Gap between filled and empty levels, defect formation energy, maximum shift of a host atom and maximum atomic spin moment of point defects in crystals that contain sulfur

The table lists the gap between filled and empty levels, defect formation energy, maximum shift of a host atom and maximum atomic spin moment of 6 point defects in crystals that contain sulfur, calculated with LDA in VASP 6.6.1.

| crystal | crystal structure | defect | gap between filled and empty levels (eV) | defect formation energy (eV) | max. shift of a host atom (Å) | max. spin moment of an atom (μB) |
|---|---|---|---|---|---|---|
| GeSeS | – | Se vacancy, sheet, cell of 35 atoms | 0.00 | 0.064 | 0.26 | 0.00 |
| ZnIn2S4 | spinel | In vacancy, cell of 27 atoms | 0.00 | 5.122 | 0.26 | 0.09 |
| ZnS | zinc blende | H interstitial, cell of 33 atoms | 0.00 | 2.362 | 0.58 | 0.19 |
| NaLi3S2 | Fd-3m | O interstitial, cell of 25 atoms | 0.00 | -0.082 | 0.47 | 0.31 |
| Mg4Se3S | R3m | Mg vacancy (site 2 of 4), cell of 31 atoms | 0.09 | 5.359 | 0.33 | 0.34 |
| FeH2SO5 | C2/c | O vacancy (3-fold site), cell of 35 atoms | 0.02 | 3.185 | 0.56 | 3.60 |

The O vacancy in FeH2SO5 tops the table in maximum atomic spin moment with 3.60 μB. The Se vacancy in GeSeS sits at the bottom with 0.00 μB. Crystals with a larger maximum atomic spin moment mostly have a larger gap between filled and empty levels as well. Compare the O vacancy in FeH2SO5 and the Mg vacancy in Mg4Se3S. The maximum atomic spin moment of the O vacancy in FeH2SO5 is larger, 3.60 μB against 0.34 μB, yet its gap between filled and empty levels of 0.02 eV is smaller than the 0.09 eV of the Mg vacancy in Mg4Se3S. All defects are neutral, and their energies refer to atoms exchanged with the pure elements.